The table below lists the formation energy, density and density of states near the Fermi level of 18 crystals of space group Amm2, all of which I calculated with PBE in CP2K 2026.2.

\begin{tabular}{lrrr}
\hline
crystal & formation energy (eV/atom) & density (g/cm³) & DOS within 0.2 eV of the Fermi level (states/eV per atom) \\
\hline
Ca2CuGe & -0.373 & 3.5 & 0.6 \\
Ca2InAg & -0.367 & 4.3 & 0.8 \\
ZrSiGe2 & -0.082 & 5.2 & 0.5 \\
Ti3VCN3 & -1.446 & 5.4 & 0.4 \\
KHf2InSe6 & -0.905 & 5.6 & 0.3 \\
Al4Ag3 & 0.020 & 5.9 & 0.3 \\
Cd2TeSe & -0.378 & 6.2 & 0.2 \\
Y2GaSn2Sb & -0.554 & 6.4 & 0.4 \\
Ga4Bi3As & -0.055 & 6.5 & 0.1 \\
RuWO5 & -1.627 & 6.6 & 0.2 \\
TaVSi4 & -0.261 & 6.7 & 0.5 \\
VWSi3Ge & -0.266 & 7.9 & 0.3 \\
Hg2TeSe & -0.031 & 8.6 & 0.4 \\
Ti2TaNi3Ge3 & -0.539 & 8.7 & 0.6 \\
Pd3PtSi4 & -0.485 & 8.9 & 0.2 \\
Ti2TaPd3Ge3 & -0.550 & 9.4 & 0.5 \\
TiNbAl3IrRu4 & -0.676 & 9.4 & 0.4 \\
Ta2CoCu & 0.036 & 13.6 & 1.0 \\
\hline
\end{tabular}

I could not find any clear relation between the formation energy and the density of states near the Fermi level in this table.